# Computed mean nearest-neighbour distance, Poisson's ratio, Debye temperature and longitudinal speed of sound for a set of crystals that contain sulfur

The following table reports calculated mean nearest-neighbour distance, Poisson's ratio, Debye temperature and longitudinal speed of sound for 17 crystals that contain sulfur, obtained with PET-MAD-S 1.6 in UPET 0.3.1.

| crystal | structure | mean nearest-neighbour distance (Å) | Poisson's ratio | elastic Debye temperature (K) | longitudinal speed of sound (km/s) |
|---|---|---|---|---|---|
| Zr2SbAs3S12 | Pm | 2.24 | 0.32 | 162 | 2.872 |
| YCuS2 | I-42d | 2.41 | 0.44 | 170 | 4.461 |
| Cd6SeS5 | P3m1 | 2.55 | 0.38 | 198 | 4.007 |
| Mg4Te3S | Cm | 2.63 | 0.35 | 206 | 4.024 |
| Sn6Te2Se3S | C2/m | 2.99 | 0.29 | 209 | 3.521 |
| MgHgS2 | P-4m2 | 2.48 | 0.37 | 212 | 3.995 |
| Ge3TeSeS | Cm | 2.58 | 0.22 | 218 | 3.213 |
| Zn2Cd2HgS5 | R3m | 2.43 | 0.36 | 231 | 4.165 |
| GeS2 | P3_121 | 2.23 | 0.31 | 237 | 3.908 |
| Be2Cd3Se4S | I-4m2 | 2.43 | 0.32 | 254 | 4.242 |
| Zn2TeS | P3m1 | 2.42 | 0.29 | 273 | 4.350 |
| Zn4TeSeS2 | Pm | 2.39 | 0.30 | 287 | 4.547 |
| Zn4TeSeS2 | Amm2 | 2.40 | 0.29 | 290 | 4.563 |
| Mg2SeS | Cm | 2.48 | 0.34 | 300 | 5.322 |
| ZrTi2SnS8 | C2/m | 2.47 | 0.24 | 340 | 4.955 |
| Y3AlCdS7 | P6_3 | 2.50 | 0.25 | 346 | 5.033 |
| Li2ZnSiS4 | I-4 | 2.24 | 0.29 | 371 | 5.526 |

We find no evident connection between the Debye temperature and the mean nearest-neighbour distance for this set of crystals.